**Formation energy, lattice parameter a, maximum zone-centre phonon frequency without LO shift and minimum optical phonon frequency for a set of crystals of space group P422**

Calculated with PET-MAD-S 1.6 in UPET 0.3.1, the formation energy, lattice parameter a, maximum zone-centre phonon frequency without LO shift and minimum optical phonon frequency of 8 crystals of space group P422 are summarized in the following table.

\begin{tabular}{lrrrr}
\hline
crystal & formation energy (eV/atom) & a (Å) & max. phonon at Γ, no LO shift (cm⁻¹) & min. optical phonon at Γ (cm⁻¹) \\
\hline
TaNbTe8 & -0.333 & 6.634 & 201.16 & 62 \\
TaNbSe8 & -0.588 & 5.967 & 233.11 & 75 \\
TaNbS8 & -0.702 & 5.526 & 397.20 & 80 \\
ZrHfGe2S8 & -0.943 & 6.407 & 405.46 & 87 \\
ZrHfSi2S8 & -1.073 & 6.359 & 494.23 & 88 \\
CaAl4PbSe8 & -1.172 & 7.653 & 445.84 & 28 \\
ZrHfTa2S8 & -1.174 & 6.296 & 410.62 & -68 \\
CaAl4PbS8 & -1.394 & 7.317 & 523.68 & 37 \\
\hline
\end{tabular}

With few exceptions, the maximum zone-centre phonon frequency without LO shift is lower where the formation energy is higher. For ZrHfSi2S8 and ZrHfTa2S8, the trend does not hold: the formation energy is -1.073 eV/atom for ZrHfSi2S8 and -1.174 eV/atom for ZrHfTa2S8, whereas the maximum zone-centre phonon frequency without LO shift is 494.23 cm⁻¹ and 410.62 cm⁻¹, respectively, so the maximum zone-centre phonon frequency without LO shift of ZrHfSi2S8 is higher. Of the crystals in the table, 3 contain niobium. Their mean formation energy is -0.541 eV/atom, whereas that of the others is -1.151 eV/atom. Where a frequency in the table is negative, it represents an imaginary mode, and the structure cannot be regarded as stable in this form.